Crystals of space group I-4m2, computed elastic constant C13, Debye temperature, bulk modulus and lattice parameter a

Calculated elastic constant C13, Debye temperature, bulk modulus and lattice parameter a for 14 crystals of space group I-4m2 follow. Method: Stillinger-Weber, program: LAMMPS.

```
crystal     C13 (GPa)  elastic Debye temperature (K)  bulk modulus (GPa)  a (Å)
Zn5TeS4            68                          293.8                88.1   3.96
Zn3Te2S            58                          267.5                76.5   4.15
ZnHg2S3            60                          211.4                74.6   4.03
ZnCd2S3            46                          321.3                69.1   4.04
CdHg2S3            51                          237.7                66.0   4.14
Cd4HgS5            42                          298.9                62.5   4.13
Cd3Hg2SeS4         43                          256.7                60.4   4.15
ZnCd2Se2S          40                          282.2                59.9   4.14
Cd5Se2S3           37                          296.4                57.9   4.18
ZnHg2Se3           44                          188.2                55.9   4.18
Cd4HgSe5           38                          233.4                53.1   4.28
Cd5TeSe4           36                          236.3                50.4   4.33
ZnCd2Te3           34                          193.5                45.9   4.49
ZnHg2Te3           36                          154.6                45.6   4.47
```

- Bulk modulus and elastic constant C13 tend to rise together: where bulk modulus is higher, elastic constant C13 is usually higher.
- Compare Cd4HgS5 and ZnHg2Se3: bulk modulus is 62.5 GPa and 55.9 GPa, elastic constant C13 is 42 GPa and 44 GPa. So Cd4HgS5 has the higher bulk modulus but the lower elastic constant C13.
- Mean elastic constant C13: 41 GPa for the 9 crystals that contain cadmium, 53 GPa for the rest.